**Maximum shift of a host atom and defect formation energy of indium vacancies**

The table below lists the maximum shift of a host atom and defect formation energy of 6 indium vacancies, all calculated with PBEsol in VASP 6.6.1.

```json
[
  {"crystal": "ScGaIn2N4", "crystal structure": "P3m1", "defect": "In vacancy (site 1 of 2), cell of 31 atoms", "max. shift of a host atom (Å)": 0.231, "defect formation energy (eV)": 6.5},
  {"crystal": "Al2InN3", "crystal structure": "P3m1", "defect": "In vacancy (site 1 of 2), cell of 35 atoms", "max. shift of a host atom (Å)": 0.075, "defect formation energy (eV)": 5.9},
  {"crystal": "GaInAs2", "crystal structure": "R3m", "defect": "In vacancy, cell of 27 atoms", "max. shift of a host atom (Å)": 0.519, "defect formation energy (eV)": 2.8},
  {"crystal": "In5AgSe8", "crystal structure": "P-42m", "defect": "In vacancy (site 2 of 2), cell of 27 atoms", "max. shift of a host atom (Å)": 0.540, "defect formation energy (eV)": 2.9},
  {"crystal": "AlIn6As5P2", "crystal structure": "Cm", "defect": "In vacancy (site 6 of 6), cell of 27 atoms", "max. shift of a host atom (Å)": 0.490, "defect formation energy (eV)": 3.3},
  {"crystal": "GaIn5P6", "crystal structure": "P3m1", "defect": "In vacancy (site 3 of 5), cell of 35 atoms", "max. shift of a host atom (Å)": 0.307, "defect formation energy (eV)": 4.1}
]
```

The defect formation energy is highest for the In vacancy in ScGaIn2N4 (6.5 eV) and lowest for the In vacancy in GaInAs2 (2.8 eV). On the whole, crystals with a higher defect formation energy have a smaller maximum shift of a host atom. The tendency is not without exceptions. It does not hold for the In vacancy in ScGaIn2N4 against the In vacancy in Al2InN3: defect formation energy 6.5 eV against 5.9 eV, but maximum shift of a host atom 0.231 Å against 0.075 Å, so the maximum shift of a host atom of the In vacancy in ScGaIn2N4 is larger.

All defects are taken as neutral. Defect energies refer to exchange of atoms with the pure elements.